The lattice parameter a and Fermi velocity shown here for 8 crystals with the antifluorite structure come from SCAN calculations run in GPAW 26.7.0.

| crystal | a (Å) | mean Fermi velocity (×10⁵ m/s) |
|---|---|---|
| Al2Co | 5.592 | 5.967 |
| Al2Ir | 5.818 | 8.861 |
| Al2Au | 5.981 | 11.440 |
| Ga2Au | 6.014 | 11.501 |
| Mg2Pt | 6.189 | 9.911 |
| Cd2Pt | 6.327 | 10.917 |
| In2Pt | 6.339 | 11.930 |
| In2Au | 6.485 | 12.587 |

The lattice parameter a ranges from 5.592 Å for Al2Co up to 6.485 Å for In2Au. In most cases, the crystals with a higher Fermi velocity also show a larger lattice parameter a. Al2Au doesn't follow this tendency: its Fermi velocity is higher than that of Mg2Pt (11.440 ×10⁵ m/s against 9.911 ×10⁵ m/s), yet its lattice parameter a is smaller (5.981 Å against 6.189 Å). Ga2Au breaks the pattern too when set against Cd2Pt. Its Fermi velocity is higher (11.501 ×10⁵ m/s compared with 10.917 ×10⁵ m/s), but the lattice parameter a of Ga2Au (6.014 Å) is smaller than that of Cd2Pt (6.327 Å).